### On the lattice parameter a, maximum zone-centre phonon frequency without LO shift and minimum direct gap of crystals of space group R-3m

The table below lists the lattice parameter a, maximum zone-centre phonon frequency without LO shift and minimum direct gap of 9 crystals of space group R-3m, as they were calculated with PBE+D3(BJ) in GPAW. Unlike the other columns, the mean atomic mass was not calculated but taken from the chemical formula.

| crystal | mean atomic mass (u) | a (Å) | max. phonon at Γ, no LO shift (cm⁻¹) | minimum direct gap (eV) |
|---|---|---|---|---|
| MgCl2 | 32 | 3.6173 | 347 | 5.57 |
| GaP | 50 | 3.8650 | 467 | 1.21 |
| GaS | 51 | 3.6165 | 368 | 1.43 |
| CdCl2 | 61 | 3.8480 | 225 | 3.63 |
| GaAs | 72 | 4.0339 | 278 | 0.36 |
| MgI2 | 93 | 4.1241 | 267 | 3.68 |
| Bi2S3 | 103 | 4.0111 | 264 | 0.52 |
| CdI2 | 122 | 4.2425 | 133 | 2.13 |
| Bi2Te2S | 141 | 4.2420 | 192 | 0.17 |

- The highest maximum zone-centre phonon frequency without LO shift in the table was that of GaP, 467 cm⁻¹, and the lowest was that of CdI2, 133 cm⁻¹.
- In most cases, a crystal with a higher maximum zone-centre phonon frequency without LO shift than another had a lower mean atomic mass.
- An exception was found in MgI2 and CdCl2. Although the maximum zone-centre phonon frequency without LO shift was higher for MgI2 (267 cm⁻¹) than for CdCl2 (225 cm⁻¹), the mean atomic mass of MgI2 was higher: 93 u against 61 u.
- Splitting the table into the 3 crystals that contain gallium and the rest gave mean values of the maximum zone-centre phonon frequency without LO shift of 371 cm⁻¹ and 238 cm⁻¹, respectively.